Density, volume per atom and formation energy across crystals of space group Pmm2

We calculate the density, volume per atom and formation energy of 10 crystals of space group Pmm2 with PBE, running the unnamed code, and collect the results in this table. We derive the mean atomic mass from the chemical formula, not from the calculations.

| crystal | density (g/cm³) | mean atomic mass (u) | volume per atom (Å³) | formation energy (eV/atom) |
|---|---|---|---|---|
| TiSnPb2S6 | 4.831 | 77.33 | 26.58 | -0.60 |
| Sr2ZrTiO6 | 5.003 | 41.03 | 13.62 | -3.18 |
| WMoO6 | 5.383 | 46.97 | 14.49 | -2.04 |
| Ba2SrTi3O9 | 5.536 | 43.32 | 13.00 | -3.11 |
| In4Ni6CuPd | 8.225 | 81.78 | 16.51 | -0.03 |
| In4Ni6AgPd | 8.357 | 85.48 | 16.98 | -0.02 |
| Co5Ru3Si2Ge2 | 8.979 | 66.61 | 12.32 | -0.12 |
| In4Ni6AuPd | 9.085 | 92.90 | 16.98 | -0.06 |
| RhRu5 | 12.197 | 101.38 | 13.80 | 0.00 |
| Hf3Ta3Sb2 | 13.712 | 165.23 | 20.01 | -0.11 |

The data show a tendency for the mean atomic mass to follow the formation energy, so crystals with a higher formation energy mostly show a higher mean atomic mass. Compare In4Ni6AgPd with Hf3Ta3Sb2: In4Ni6AgPd has a higher formation energy (-0.02 eV/atom against -0.11 eV/atom), and still its mean atomic mass is lower (85.48 u against 165.23 u). The formation energy ranges from -3.18 eV/atom for Sr2ZrTiO6 to 0.00 eV/atom for RhRu5. The series In4Ni6CuPd -0.03 eV/atom, In4Ni6AgPd -0.02 eV/atom, In4Ni6AuPd -0.06 eV/atom replaces one element by the next one down its group, and the formation energy changes direction along the way. Calculations of this kind cannot tell whether every crystal here can be made. Some of them exist only on paper.